# Calculated mean nearest-neighbour distance, band gap and formation energy of crystals of space group I4mm

Using PBE as implemented in ABINIT, we computed the mean nearest-neighbour distance, band gap and formation energy of 8 crystals of space group I4mm. The table below summarizes these values.

| crystal | mean nearest-neighbour distance (Å) | band gap (eV) | formation energy (eV/atom) |
|---|---|---|---|
| CaTi2PbO6 | 1.98 | 2.153 | -2.696 |
| KLi2AuO2 | 2.12 | 2.683 | -1.233 |
| BaSr3I4F4 | 2.85 | 4.273 | -2.924 |
| Ba3SrI4F4 | 2.91 | 4.197 | -2.932 |
| K2SnI4BrCl | 3.01 | 0.408 | -1.094 |
| Rb2SnI4BrCl | 3.04 | 0.416 | -1.135 |
| Cs2SnI4BrCl | 3.06 | 0.457 | -1.188 |
| Cs5Sr2Bi2Sb | 3.81 | 0.000 | -0.550 |

Crystals with a larger band gap tend to have a smaller mean nearest-neighbour distance. Compare BaSr3I4F4 with CaTi2PbO6. The band gap is larger for BaSr3I4F4 (4.273 eV against 2.153 eV), but the mean nearest-neighbour distance of BaSr3I4F4 is larger (2.85 Å against 1.98 Å).

The comparison of Cs2SnI4BrCl with K2SnI4BrCl departs from the tendency as well, since Cs2SnI4BrCl has the larger band gap, 0.457 eV compared with 0.408 eV, while its mean nearest-neighbour distance is larger, at 3.06 Å against 3.01 Å. In the series K2SnI4BrCl 3.01 Å, Rb2SnI4BrCl 3.04 Å, Cs2SnI4BrCl 3.06 Å, where one element is replaced by the next one down its group, the mean nearest-neighbour distance rises at each step. Among these crystals, Cs5Sr2Bi2Sb has the largest mean nearest-neighbour distance at 3.81 Å, while CaTi2PbO6 has the smallest at 1.98 Å.